The table below lists the band gap and lattice parameter a of 6 crystals with the half-Heusler structure that contain oxygen, all calculated with PBEsol in GPAW.

| crystal | band gap (eV) | a (Å) |
|---|---|---|
| YOF | 5.82 | 5.331 |
| KNaO | 1.80 | 5.999 |
| LaOF | 4.94 | 5.690 |
| NaAgO | 0.00 | 5.588 |
| NaCuO | 0.00 | 5.256 |
| NaLiO | 2.96 | 5.179 |

I don't see any clear relation between the band gap and the lattice parameter a in this table. Of all the crystals listed, KNaO has the largest lattice parameter a and NaLiO the smallest lattice parameter a: 5.999 Å and 5.179 Å, respectively.